**Calculated mean nearest-neighbour distance, maximum zone-centre phonon frequency without LO shift and density, crystals that contain silicon**

The table covers 10 crystals that contain silicon. Their mean nearest-neighbour distance, maximum zone-centre phonon frequency without LO shift and density were not measured but calculated, using CHGNet 0.3.0 as implemented in the chgnet package. Unlike the other columns, the mean atomic mass came directly from the formula of each crystal.

| crystal | structure | mean nearest-neighbour distance (Å) | max. phonon at Γ, no LO shift (cm⁻¹) | mean atomic mass (u) | density (g/cm³) |
|---|---|---|---|---|---|
| HfSiGeO6 | P2 | 1.70 | 1046 | 41.7 | 3.8 |
| WSiO5 | I4mm | 1.73 | 1198 | 41.7 | 4.6 |
| Gd2MoSiO8 | I-4 | 1.85 | 843 | 47.2 | 6.3 |
| HfSiO4 | Cmmm | 1.85 | 854 | 45.1 | 7.3 |
| FeSi | P2_13 | 2.34 | 216 | 42.0 | 6.4 |
| Si3Sn | R3m | 2.44 | 320 | 50.7 | 3.5 |
| TiSi | Pnma | 2.47 | 361 | 38.0 | 4.3 |
| TaSi | rock salt | 2.54 | 386 | 104.5 | 10.6 |
| NbSi2 | Fddd | 2.54 | 283 | 49.7 | 5.6 |
| InSi | rock salt | 2.78 | 126 | 71.5 | 5.5 |

The maximum zone-centre phonon frequency without LO shift was highest for WSiO5 and lowest for InSi, with values of 1198 cm⁻¹ and 126 cm⁻¹. Where the mean nearest-neighbour distance was larger, the maximum zone-centre phonon frequency without LO shift was mostly lower.

An example that did not follow was TaSi against FeSi. The mean nearest-neighbour distance was 2.54 Å for TaSi and 2.34 Å for FeSi, yet the maximum zone-centre phonon frequency without LO shift of TaSi (386 cm⁻¹) was higher than that of FeSi (216 cm⁻¹). The mean maximum zone-centre phonon frequency without LO shift was 985 cm⁻¹ for the 4 crystals that contain oxygen and 282 cm⁻¹ for the rest.